## Calculated densities of states near the Fermi level for crystals of space group R3m

The following 13 crystals of space group R3m were calculated with LDA in CP2K, and the table reports their densities of states near the Fermi level. Structural relaxation was carried out beforehand with PBEsol, and the resulting structures were used without further change. The mean atomic mass column follows from the formula of each crystal and is included for reference.

<table>
<tr><th>crystal</th><th>DOS within 0.2 eV of the Fermi level (states/eV per atom)</th><th>mean atomic mass (u)</th></tr>
<tr><td>MnFeSeS</td><td>0.490</td><td>55.5</td></tr>
<tr><td>Co3Sn2SeS</td><td>0.622</td><td>75.0</td></tr>
<tr><td>ScB4P5</td><td>0.340</td><td>24.3</td></tr>
<tr><td>In2AsN</td><td>0.191</td><td>79.6</td></tr>
<tr><td>B5As2N3</td><td>0.081</td><td>24.6</td></tr>
<tr><td>B5Sb2N3</td><td>0.168</td><td>34.0</td></tr>
<tr><td>Si7Pb</td><td>0.137</td><td>50.5</td></tr>
<tr><td>AlFe3N4</td><td>0.703</td><td>31.3</td></tr>
<tr><td>In5Sb4As</td><td>0.036</td><td>113.6</td></tr>
<tr><td>Si5Ge2C3</td><td>0.231</td><td>32.2</td></tr>
<tr><td>B5P2N3</td><td>0.057</td><td>15.8</td></tr>
<tr><td>VMo2Si2N5</td><td>0.449</td><td>36.9</td></tr>
<tr><td>MnFeSO</td><td>0.851</td><td>39.7</td></tr>
</table>

In this set of crystals, the density of states near the Fermi level shows no clear dependence on the mean atomic mass. The series B5P2N3 0.057 states/eV per atom, B5As2N3 0.081 states/eV per atom, B5Sb2N3 0.168 states/eV per atom shows the density of states near the Fermi level increasing steadily as one element moves down its group. The densities of states near the Fermi level range from 0.036 states/eV per atom for In5Sb4As to 0.851 states/eV per atom for MnFeSO. Averaged over the 3 crystals that contain iron, the density of states near the Fermi level is 0.681 states/eV per atom. The remaining crystals average 0.231 states/eV per atom.